Crystals that contain iodine: calculated band gaps

The following table reports calculated values of the band gaps for 8 crystals that contain iodine, obtained at the HSE06 level in Quantum ESPRESSO. All crystals were first relaxed at the PBE+D3(BJ) level, and these structures were then used throughout. The mean atomic mass requires no calculation, since it is fixed by the formula of each crystal.

| crystal | structure | band gap (eV) | mean atomic mass (u) |
|---|---|---|---|
| LaIO | P4/nmm | 4.5 | 93.94 |
| YIO | P4/nmm | 4.4 | 77.27 |
| LuIO | P4/nmm | 4.1 | 105.96 |
| LuScI2O2 | P4mm | 3.0 | 84.29 |
| ScAgI4 | P2/m | 1.9 | 110.07 |
| HfTiI8 | P2 | 1.9 | 124.16 |
| ScNbP2I2 | Pm | 1.1 | 75.60 |
| Zr2I3Br3 | Pm | 0.4 | 100.36 |

At one end of the range of band gaps stands LaIO with 4.5 eV, at the other Zr2I3Br3 with 0.4 eV. The mean atomic masses do not follow the band gaps in any recognisable way across these crystals.